The table below collects the maximum zone-centre phonon frequency without LO shift, minimum optical phonon frequency and shear modulus of 10 crystals that contain phosphorus, all of which were calculated with GFN1-xTB in tblite.

```
crystal     structure  max. phonon at Γ, no LO shift (cm⁻¹)  min. optical phonon at Γ (cm⁻¹)  shear modulus (GPa)
GaInAsP3         P3m1                                   381                               54                   15
Al2GaP3          Imm2                                   386                              100                   37
Al3Ga2InP6         Cm                                   403                               67                   36
Al2Ga5InP8         Cm                                   403                               47                   37
Al5GaAs2P4         Cm                                   405                               59                   35
Al5SbP4           I-4                                   414                               91                   34
Al4As3P          P3m1                                   414                               40                   30
B4SbAs2P        P-42m                                   748                              138                  114
B5As2P3            C2                                   755                              213                  132
B4AsP3          I-42m                                   763                              228                  133
```

Within this set, B4AsP3 has the highest shear modulus, at 133 GPa, whereas GaInAsP3 has the lowest shear modulus, at 15 GPa. The minimum optical phonon frequency and the shear modulus broadly move together in this set, so that crystals with a higher minimum optical phonon frequency mostly show a higher shear modulus as well. An exception can be seen in Al5SbP4 compared with Al2Ga5InP8, since Al5SbP4 has a higher minimum optical phonon frequency (91 cm⁻¹ as opposed to 47 cm⁻¹) but a lower shear modulus (34 GPa as opposed to 37 GPa).